**Calculated formation energy and mean nearest-neighbour distance for crystals that contain molybdenum**

We consider 18 crystals that contain molybdenum. Their formation energy and mean nearest-neighbour distance were computed in VASP at the PBEsol level and are listed below.

| crystal | formation energy (eV/atom) | mean nearest-neighbour distance (Å) |
|---|---|---|
| Ta2MoSi6 (I4/mmm) | -0.53 | 2.631 |
| ZrVMoSi6 (P2) | -0.56 | 2.519 |
| PtMo (Pmma) | -0.36 | 2.718 |
| HfNb2Mo3N6 (P-6m2) | -0.92 | 2.161 |
| TiMoN (P3m1) | -1.00 | 2.066 |
| TaWMoP3 (Cm) | -0.74 | 2.448 |
| Ni6MoSn (Pmm2) | -0.14 | 2.496 |
| CoCuAgMo (F-43m) | 0.40 | 2.581 |
| TaMoSiC (R3m) | -0.28 | 2.263 |
| MoSiGe (Pmc2_1) | -0.39 | 2.522 |
| CrMo2N3 (Cmc2_1) | -0.63 | 2.075 |
| Ti4Ni2WMoSi8 (Cm) | -0.52 | 2.371 |
| Mo2SiGe3 (Pm) | -0.31 | 2.556 |
| BaSrNiMoO6 (F-43m) | -2.32 | 2.105 |
| MoSiGe (Fdd2) | -0.30 | 2.580 |
| Ti4MoN5 (P-6m2) | -1.46 | 2.115 |
| Zr2HfMoSi4 (Pmmm) | -0.46 | 2.644 |
| ReW6Mo (P2/m) | 0.03 | 2.710 |

- The mean nearest-neighbour distance spans a range from 2.066 Å for TiMoN to 2.718 Å for PtMo.
- Crystals with a higher formation energy tend to have a larger mean nearest-neighbour distance as well. The rule is not strict.
- Compare TaMoSiC and Ta2MoSi6. The formation energy of TaMoSiC is higher, at -0.28 eV/atom against -0.53 eV/atom. Yet its mean nearest-neighbour distance is smaller: 2.263 Å against 2.631 Å.
- Ni6MoSn is a further exception. Its formation energy is higher than that of Zr2HfMoSi4, -0.14 eV/atom against -0.46 eV/atom. Yet its mean nearest-neighbour distance is smaller, 2.496 Å against 2.644 Å.

Whether all of these crystals can be made is not shown by such calculations. Some of them are purely theoretical.